# Films that contain germanium: computed work function and density of states near the Fermi level

The table lists the work function and density of states near the Fermi level of 8 films that contain germanium, which we calculate with r2SCAN in GPAW. We first relax all structures with PBE and then run the calculations on them.

\begin{tabular}{lrrrr}
\hline
crystal & crystal structure & film & work function (eV) & DOS within 0.2 eV of the Fermi level (states/eV per atom) \\
\hline
WGe2(101) & I4/mmm & 9.3 Å & 4.9 & 0.38 \\
Pd2SiGe(100) & Pmn2\_1 & 3.5 Å & 4.9 & 0.40 \\
NiIrGe2(100) & Pmn2\_1 & 7.3 Å & 4.8 & 0.58 \\
Mo5Ge2C3(11-20) & – & 7 Å, Ge at the surface & 4.7 & 0.61 \\
SiGeC(010) & C2/m & 6.9 Å & 4.6 & 0.23 \\
Rh3Ge2Sb(100) & – & 9 Å, Sb at the surface & 4.5 & 0.67 \\
SrRh2Ge2(101) & I4/mmm & 7.9 Å & 4.3 & 0.66 \\
Ge2Sn(10-11) & P-3m1 & 7.0 Å, H-capped & 4.3 & 0.04 \\
\hline
\end{tabular}

The density of states near the Fermi level does not follow the work function in any clear way across these crystals.